**Calculated density, c-axis Drude plasma energy and density of states near the Fermi level of crystals that contain tin**

The table lists the calculated density, c-axis Drude plasma energy and density of states near the Fermi level of 7 crystals that contain tin, obtained with r2SCAN in the unnamed plane-wave code.

```
crystal	structure	density (g/cm³)	c-axis Drude plasma energy (eV)	DOS within 0.2 eV of the Fermi level (states/eV per atom)
AgPd2Sn	P-6m2	9.360	4.90	0.3
AgAuPdSn2	P3m1	10.449	4.45	0.3
AgPdSnSb	P3m1	8.546	5.10	0.4
CuPdSnSb	P3m1	8.684	6.06	0.3
AgPdSn2	P-3m1	8.704	5.80	0.3
Cu2SnSb	P-6m2	8.034	6.49	0.4
AuPdSnSb	P3m1	10.368	5.54	0.4
```

A higher c-axis Drude plasma energy tends to go with a lower density. The tendency does not hold for AgPdSn2 and AgPdSnSb: the c-axis Drude plasma energy of AgPdSn2 is higher (5.80 eV against 5.10 eV), while its density is higher (8.704 g/cm³ against 8.546 g/cm³). In the series CuPdSnSb 6.06 eV, AgPdSnSb 5.10 eV, AuPdSnSb 5.54 eV, where one element moves down a group of the periodic table, the c-axis Drude plasma energy does not change in one direction throughout.